Table of mean nearest-neighbour distance and density for crystals that contain tellurium

The values of mean nearest-neighbour distance and density shown here for 15 crystals that contain tellurium come from MACE-MPA-0 calculations carried out in MACE 0.3.16. The mean atomic mass is not a calculated result. It follows directly from the chemical formula.

\begin{tabular}{lrrrr}
\hline
crystal & structure & mean atomic mass (u) & mean nearest-neighbour distance (Å) & density (g/cm³) \\
\hline
Cr2TeO6 & P4\_2/mnm & 36 & 1.9635 & 5.57 \\
KNaTeO3 & P3 & 40 & 2.1214 & 3.57 \\
Sr2NiTeO6 & Immm & 46 & 2.0882 & 4.98 \\
Ba3Zn3AsPTeO14 & P3 & 46 & 1.8980 & 5.01 \\
Ge2TeS & R-3m & 76 & 2.8153 & 5.39 \\
LiTiTe2 & P-3m1 & 78 & 2.8489 & 5.44 \\
Ni4Te3Se & P-3m1 & 87 & 2.6241 & 8.04 \\
Ge2TeSe & R-3m & 88 & 2.8836 & 5.91 \\
Zn6Te5Se & C2 & 92 & 2.6076 & 5.34 \\
In4TeSe2S & Cm & 97 & 2.8222 & 5.30 \\
TiTe2 & Pa-3 & 101 & 2.8312 & 6.20 \\
GaInTe2 & I222 & 110 & 2.9127 & 5.83 \\
MgCd5Te6 & Pm & 113 & 2.8616 & 5.13 \\
Co3Bi2Te2 & C2/m & 121 & 2.5270 & 8.81 \\
Ba3SrTe4 & Pm-3m & 126 & 3.5019 & 4.88 \\
\hline
\end{tabular}

On the whole, crystals with a higher mean atomic mass also have a larger mean nearest-neighbour distance, though the trend is not strict. Comparing Co3Bi2Te2 and LiTiTe2 shows an exception. The mean atomic mass is higher for Co3Bi2Te2 (121 u) than for LiTiTe2 (78 u). The mean nearest-neighbour distance, however, is smaller for Co3Bi2Te2 (2.5270 Å) than for LiTiTe2 (2.8489 Å). In this set, Ba3Zn3AsPTeO14 has the smallest mean nearest-neighbour distance, at 1.8980 Å, and Ba3SrTe4 the largest mean nearest-neighbour distance, at 3.5019 Å. Bear in mind that such calculations cannot tell us whether each of these crystals can be made, and some exist only on paper.